Calculated surface energy and mean nearest-neighbour distance for films with (110) faces

Below are 12 films with (110) faces. For each, surface energy and mean nearest-neighbour distance were computed with PET-MAD-S 1.6 in UPET 0.3.1.

```
crystal         crystal structure   film  surface energy (J/m²)  mean nearest-neighbour distance (Å)
Hg2SeS(110)                Pmc2_1  7.4 Å                    0.2                               2.5247
Cs2InAgF6(110)              Fm-3m  9.6 Å                    0.4                               2.2986
InSb(110)             zinc blende  9.2 Å                    0.5                               2.8160
MgIn(110)                  P4/mmm  4.6 Å                    0.6                               3.1478
Pd2SiGe(110)               P4/mmm  4.3 Å                    0.8                               2.5156
ZrAg5(110)                 P4/mmm  8.3 Å                    1.2                               2.8579
ReTe2(110)                   Pa-3  6.9 Å                    1.2                               2.5964
IrSnSe(110)                P2_1/c  8.6 Å                    1.2                               2.4815
NbAs2(110)                   C2/m  9.3 Å                    1.4                               2.5921
Al2Pt(110)           antifluorite  6.3 Å                    1.5                               2.4941
Al2Ru(110)                 I4/mmm  4.5 Å                    1.9                               2.5623
TiTaSi4(110)                 C2/m  3.4 Å                    2.1                               2.3943
```

At the top for surface energy stands TiTaSi4(110), with 2.1 J/m². At the bottom stands Hg2SeS(110), with 0.2 J/m². Across these rows, mean nearest-neighbour distance and surface energy vary without a clear pattern. The mean nearest-neighbour distance of Hg2SeS(110) is 2.5247 Å, that of Al2Pt(110) is 2.4941 Å, nearly the same. The surface energy is 0.2 J/m² for Hg2SeS(110) but 1.5 J/m² for Al2Pt(110).